Crystals of space group R-3m and their maximum zone-centre phonon frequency without LO shift and elastic constant C13

We have now calculated the maximum zone-centre phonon frequency without LO shift and elastic constant C13 for 7 crystals of space group R-3m, using PET-OMat-S+D3(BJ) in UPET, and the results are collected in the table.

| crystal | max. phonon at Γ, no LO shift (cm⁻¹) | C13 (GPa) |
|---|---|---|
| Hf3Si3N8 | 898.2 | 151 |
| Ge5SnN8 | 790.1 | 75 |
| Sc4C3 | 600.8 | 86 |
| MgSc2Se4 | 357.1 | 24 |
| P2Se3 | 355.0 | 19 |
| LiInCl4 | 345.5 | 28 |
| PbBi6Se10 | 178.8 | 28 |

Of the crystals in the table, Hf3Si3N8 has the highest elastic constant C13, at 151 GPa, and P2Se3 the lowest, at 19 GPa. On the whole, the elastic constant C13 follows the maximum zone-centre phonon frequency without LO shift upward, although some crystals may not fit the trend. Compare P2Se3 with PbBi6Se10. The maximum zone-centre phonon frequency without LO shift is higher for P2Se3 (355.0 cm⁻¹ against 178.8 cm⁻¹), but the elastic constant C13 of P2Se3 is lower (19 GPa against 28 GPa). Averaged over the 3 crystals that contain selenium, the elastic constant C13 is 24 GPa. The other crystals average 85 GPa.